Crystals with the zinc-blende structure: density of states near the Fermi level, lattice parameter a and density

The density of states near the Fermi level, lattice parameter a and density given here for 6 crystals with the zinc-blende structure are computed values. They come from AM05 calculations carried out with SIESTA.

```
crystal  DOS within 0.2 eV of the Fermi level (states/eV per atom)  a (Å)  density (g/cm³)
MnSe                                                         0.252   5.86            4.409
BiSb                                                         0.463   7.10            6.131
NiSe                                                         1.028   5.30            6.154
GaBi                                                         0.088   6.39            7.107
GePb                                                         0.171   6.39            7.136
TaGe                                                         0.816   5.78            8.743
```

No clear trend links the density to the lattice parameter a here. Of all crystals listed, TaGe has the highest density (8.743 g/cm³). MnSe has the lowest density (4.409 g/cm³). The density of BiSb (6.131 g/cm³) is close to that of NiSe (6.154 g/cm³). The lattice parameter a, however, is 7.10 Å for BiSb and 5.30 Å for NiSe.